Calculated surface energy and mean nearest-neighbour distance of films that contain carbon

The table below lists the surface energy and mean nearest-neighbour distance of 20 films that contain carbon, all of which I calculated with PET-OMAD-S in UPET.

| crystal | crystal structure | film | surface energy (J/m²) | mean nearest-neighbour distance (Å) |
|---|---|---|---|---|
| Si3SnC4(11-20) | R3m | 4.8 Å | 2.35 | 1.854 |
| MoSiC2(11-20) | R3m | 4.7 Å | 2.12 | 1.861 |
| NbSiC2(11-20) | P6_3mc | 4.8 Å | 1.86 | 1.876 |
| TiSiC2(10-10) | P6_3mc | 14.0 Å | 1.98 | 1.908 |
| ZrSiC2(11-20) | R3m | 9.9 Å | 1.24 | 1.936 |
| ZnAl3C3(11-20) | R3m | 8.4 Å | 1.87 | 1.956 |
| Si4Ge2SnC3(11-20) | P3m1 | 6.9 Å | 0.82 | 1.979 |
| WC(001) | Cmcm | 5.9 Å | 3.28 | 2.005 |
| Si4GeC(110) | P-1 | 9.2 Å | 1.79 | 2.012 |
| TiNbCN(11-20) | P3m1 | 4.4 Å | 2.47 | 2.025 |
| TaVC2(110) | P4/mmm | 4.4 Å | 1.62 | 2.028 |
| W2C(001) | Pbcn | 5.2 Å | 3.42 | 2.050 |
| Nb3VC2(11-20) | P3m1 | 7.7 Å | 3.05 | 2.063 |
| Ta2VC3(010) | Immm | 6.5 Å | 1.52 | 2.106 |
| NbC(11-20) | P6_3/mmc | 7.8 Å | 3.12 | 2.139 |
| Ta6SiC5(100) | C2/m | 9.7 Å | 3.52 | 2.156 |
| Hf6C5(110) | C2/m | 14.0 Å | 2.60 | 2.189 |
| Si2Ge5C(11-20) | P3m1 | 7.5 Å | 0.91 | 2.208 |
| TiNbAlC(11-20) | P-6m2 | 4.6 Å | 2.66 | 2.220 |
| Mg2C(111) | antifluorite | 18.8 Å | 0.93 | 2.348 |

The mean nearest-neighbour distance and the surface energy do not seem to be related in any clear way here. The surface energy ranges from 0.82 J/m² for Si4Ge2SnC3(11-20) to 3.52 J/m² for Ta6SiC5(100). If I only take the 3 crystals that contain germanium, the mean surface energy is 1.17 J/m². The other crystals give a mean of 2.33 J/m².